PET-MAD-S 1.6 calculations in UPET 0.3.1 give the bulk modulus and lattice parameter a of the 8 crystals with the Heusler structure listed here.

```
crystal  bulk modulus (GPa)   a (Å)
Li2AlTl                  36  6.5640
LiAg2Sn                  64  6.6145
LaZnHg2                  68  7.2148
LiAlAg2                  78  6.2916
Sc2ZnPd                  89  6.6121
LiIn2Ru                 103  6.4664
TiTaRu2                 169  6.2495
AlRu2Mo                 220  6.0974
```

Of all entries, AlRu2Mo has the highest bulk modulus (220 GPa) and Li2AlTl the lowest (36 GPa). As a rule, where the bulk modulus is higher, the lattice parameter a is smaller. LaZnHg2 and Li2AlTl run against this: LaZnHg2 has the higher bulk modulus (68 GPa against 36 GPa), yet its lattice parameter a is larger (7.2148 Å against 6.5640 Å).